# Crystals of space group C2/m: formation energies

Calculations with PBEsol, run in Quantum ESPRESSO 7.5, provide the formation energies of the 9 crystals of space group C2/m in the table below. The mean atomic mass in the table follows from the formula rather than from the calculations.

```
crystal    mean atomic mass (u)  formation energy (eV/atom)
TiNb2Al9                  39.71                      -0.426
Y6ScAlN8                  44.84                      -1.732
Zr5TiN6                   49.00                      -1.936
NbCuS3                    50.53                      -0.569
Zr5SnN6                   54.91                      -1.446
La3Sc2N5                  57.67                      -1.515
CoNiRuGe6                 72.72                      -0.176
HgN2                      76.20                       0.107
Ge3Sn2Te5                109.33                      -0.154
```

Of all entries, HgN2 has the highest formation energy, at 0.107 eV/atom, and Zr5TiN6 the lowest formation energy, at -1.936 eV/atom. When we move to crystals whose mean atomic mass is higher, the formation energy mostly becomes higher too. The tendency does not hold for La3Sc2N5 and TiNb2Al9. Although La3Sc2N5 has a higher mean atomic mass (57.67 u against 39.71 u), its formation energy is lower than that of TiNb2Al9 (-1.515 eV/atom against -0.426 eV/atom). The 5 crystals that contain nitrogen have a mean formation energy of -1.304 eV/atom, the others a mean of -0.331 eV/atom.